**Point defects in crystals that contain tin and their maximum gap near the Fermi level and maximum atomic spin moment**

This table holds calculated values for 12 point defects in crystals that contain tin. It gives their maximum gap near the Fermi level and maximum atomic spin moment. LDA in CP2K was used. The geometries used here were relaxed with another method, PBE.

| crystal | crystal structure | defect | max. gap near the Fermi level (eV) | max. spin moment of an atom (μB) |
|---|---|---|---|---|
| Ge3Sn3N8 | P-6 | 6.25% Si | 0.205 | 0.59 |
| Si4GeSnN8 | Pm | N-on-Si antisite (site 4 of 4), cell of 28 atoms | 0.291 | 0.42 |
| GeSnS2 | – | 25% Al, sheet | 0.472 | 0.53 |
| Ge2SnN4 | Imma | Ge vacancy (6-fold site), cell of 27 atoms | 0.495 | 0.00 |
| Mg2SnO4 | Imma | Cu-doped, cell of 28 atoms | 1.117 | 0.61 |
| Si2Ge3SnN8 | Pm | Cu interstitial, cell of 29 atoms | 1.156 | 0.40 |
| TiSi2SnO8 | Immm | B-doped, cell of 36 atoms | 1.332 | 0.71 |
| ZrGeSn2O8 | I-4 | Sn vacancy (4-fold site), cell of 23 atoms | 1.389 | 0.72 |
| SnSiO4 | P2 | Sb-doped, cell of 36 atoms | 1.438 | 0.43 |
| TiSn3O8 | C222 | F interstitial, cell of 37 atoms | 1.500 | 0.66 |
| Zn2GeSnO6 | R3 | Sn vacancy, cell of 39 atoms | 1.540 | 0.00 |
| ZnAl6SnN8 | Pm | N vacancy (site 4 of 6), cell of 31 atoms | 2.055 | 0.43 |

No clear tendency connects the maximum gap near the Fermi level with the maximum atomic spin moment in these crystals. The mean maximum gap near the Fermi level is 0.793 eV for the crystals that contain germanium. There are 7 of them. The mean for all other crystals is 1.488 eV. The maximum gap near the Fermi level ranges from 0.205 eV for Ge3Sn3N8 with 6.25% Si to 2.055 eV for the N vacancy in ZnAl6SnN8.